The following table gives calculated values for the effective hole mass, effective electron mass and minimum direct gap of 10 crystals of space group P3m1. The calculations were carried out in SIESTA with PBEsol. All structures had been relaxed beforehand, using r2SCAN.

| crystal | hole mass (mₑ) | electron mass (mₑ) | minimum direct gap (eV) |
|---|---|---|---|
| HfSi3O8 | 1.6 | 0.79 | 4.94 |
| YSc3Al2O9 | 2.4 | 1.23 | 3.06 |
| MgCd2Hg3S6 | 0.2 | 0.06 | 0.39 |
| Si4SnC5 | 0.6 | 0.35 | 2.26 |
| Si4GeC5 | 0.6 | 0.36 | 2.92 |
| La2YSc3O9 | 3.8 | 1.91 | 3.11 |
| Pb2SeS | 0.3 | 0.27 | 1.21 |
| Mg4Hg2SeS5 | 0.3 | 0.13 | 0.57 |
| GaAlAs2 | 0.2 | 0.07 | 1.00 |
| Si3SnO8 | 2.0 | 1.03 | 3.25 |

The table suggests a connection between effective electron mass and minimum direct gap. Crystals with a larger effective electron mass usually show a larger minimum direct gap as well. The trend does not hold for YSc3Al2O9 and HfSi3O8. Although the effective electron mass of YSc3Al2O9 is larger (1.23 mₑ compared with 0.79 mₑ), its minimum direct gap of 3.06 eV is smaller than the 4.94 eV of HfSi3O8. The 3 crystals that contain sulfur have a mean minimum direct gap of 0.72 eV, while the others have a mean of 2.93 eV. Of the crystals in the table, HfSi3O8 has the largest minimum direct gap, 4.94 eV, and MgCd2Hg3S6 has the smallest, 0.39 eV.